The table gives density of states near the Fermi level and mean nearest-neighbour distance for 8 crystals that contain calcium, calculated with AM05 in SIESTA 5.4.2. Unlike the other columns, mean atomic mass is taken from the formula, not calculated.

<table>
<tr><th>crystal</th><th>DOS within 0.2 eV of the Fermi level (states/eV per atom)</th><th>mean atomic mass (u)</th><th>mean nearest-neighbour distance (Å)</th></tr>
<tr><td>CaMg (R-3m)</td><td>1.014</td><td>32</td><td>3.48</td></tr>
<tr><td>CaPd2 (cubic Laves)</td><td>0.546</td><td>84</td><td>2.84</td></tr>
<tr><td>CaAl2 (cubic Laves)</td><td>0.464</td><td>31</td><td>2.96</td></tr>
<tr><td>CaCo2Ge2 (I4/mmm)</td><td>0.461</td><td>61</td><td>2.46</td></tr>
<tr><td>CaIn2Sn (P4/mmm)</td><td>0.455</td><td>97</td><td>3.25</td></tr>
<tr><td>CaCu2Ge2 (I4/mmm)</td><td>0.304</td><td>62</td><td>2.57</td></tr>
<tr><td>CaGe2 (R-3m)</td><td>0.186</td><td>62</td><td>2.73</td></tr>
<tr><td>CaCuO2 (P4/mmm)</td><td>0.182</td><td>34</td><td>2.06</td></tr>
</table>

As a rule, though not in every case, the crystals with a larger mean nearest-neighbour distance also have a higher density of states near the Fermi level. CaIn2Sn and CaPd2 go against this tendency. The mean nearest-neighbour distance of CaIn2Sn is 3.25 Å and that of CaPd2 is 2.84 Å, but the density of states near the Fermi level of CaIn2Sn, 0.455 states/eV per atom, is lower than that of CaPd2, 0.546 states/eV per atom. Density of states near the Fermi level ranges from 0.182 states/eV per atom for CaCuO2 to 1.014 states/eV per atom for CaMg.